**The density of states near the Fermi level and transverse speed of sound of crystals that contain barium**

Using PBE in the unnamed code, the density of states near the Fermi level and transverse speed of sound were calculated for 11 crystals that contain barium, and these values make up the table below. The mean atomic mass in the table is not a result of the calculations, since it follows directly from the chemical formula.

\begin{tabular}{lrrr}
\hline
crystal & mean atomic mass (u) & DOS within 0.2 eV of the Fermi level (states/eV per atom) & transverse speed of sound (km/s) \\
\hline
BaCa5 (C2/m) & 56 & 1.3 & 1.9 \\
BaAl4Si3 (P4/mmm) & 41 & 0.4 & 2.2 \\
Ba2NaRuO6 (Fm-3m) & 49 & 0.5 & 2.7 \\
BaHfTi2O6 (P4/mmm) & 51 & 0.5 & 2.9 \\
BaCa4Si3 (P4/mmm) & 48 & 0.6 & 3.0 \\
BaSc4Si3 (P4/mmm) & 50 & 0.7 & 3.3 \\
BaNbO3 (cubic perovskite) & 56 & 0.3 & 3.7 \\
Ba2ZrNbO6 (Fm-3m) & 55 & 0.2 & 3.7 \\
Ba2TiRuO6 (P4/mmm) & 52 & 0.4 & 3.7 \\
Ba2ZrNbO6 (P4/mmm) & 55 & 0.2 & 3.8 \\
BaMg4Si3 (P4/mmm) & 40 & 0.2 & 3.8 \\
\hline
\end{tabular}

The 3 crystals that contain niobium have a mean transverse speed of sound of 3.7 km/s, compared with 2.9 km/s for the rest. Crystals with a higher transverse speed of sound tend to have a lower density of states near the Fermi level, although this is a general tendency and not a strict rule. Not all crystals fit this pattern, as the case of BaSc4Si3 and BaAl4Si3 shows: the transverse speed of sound of BaSc4Si3 is higher (3.3 km/s against 2.2 km/s), while its density of states near the Fermi level is higher (0.7 states/eV per atom against 0.4 states/eV per atom).